This brief covers 12 gallium-doped crystals that contain tin. For each, it gives distance to the site's neighbours, change in volume per atom and substitution energy. The values come from PET-OMAD-S calculations run in UPET.

```
crystal,crystal structure,defect,mean distance to neighbours (Å),change in volume (%),substitution energy (eV)
Cu2ZnSnS4,I-42m,"Ga-doped, cell of 32 atoms",2.30,-1.7,-0.8
SiSn,R-3m,"Ga-doped, cell of 28 atoms",2.53,0.0,-0.6
SiGeSn,P-3m1,"Ga-doped, cell of 24 atoms",2.47,0.3,-0.2
SiGe2Sn,Pm,"Ga-doped, cell of 24 atoms",2.44,0.4,-0.1
CdSnSb2,R3m,"Ga-doped, cell of 28 atoms",2.71,-1.5,-0.1
Si3Ge6Sn,R3m,"Ga-doped, cell of 30 atoms",2.43,-0.1,0.0
Si5Sn3,P3m1,"Ga-doped, cell of 32 atoms",2.50,0.2,0.1
Si3GeSnC3,P3m1,"Ga-doped, cell of 32 atoms",1.92,0.1,0.1
CuAu5Sn6,C2/m,"Ga-doped, cell of 36 atoms",2.82,0.2,0.4
LaNi2SiSn,I4mm,"Ga-doped, cell of 25 atoms",2.49,1.0,0.5
AlCuSn2O6,R3,"Ga-doped, cell of 40 atoms",2.01,0.9,2.8
Mg4SiSnO8,F-43m,"Ga-doped, cell of 28 atoms",2.05,1.2,3.4
```

The substitution energy spans from -0.8 eV for Ga-doped Cu2ZnSnS4 to 3.4 eV for Ga-doped Mg4SiSnO8. Sorting by substitution energy roughly sorts by change in volume per atom too. The crystals with a higher substitution energy mostly show a larger change in volume per atom. Ga-doped Si3Ge6Sn and Ga-doped SiGeSn form an exception. Ga-doped Si3Ge6Sn has a higher substitution energy (0.0 eV against -0.2 eV). Its change in volume per atom is smaller all the same (-0.1 % against 0.3 %). All defects are in the neutral state. Energies are given for exchange of atoms with the pure elements.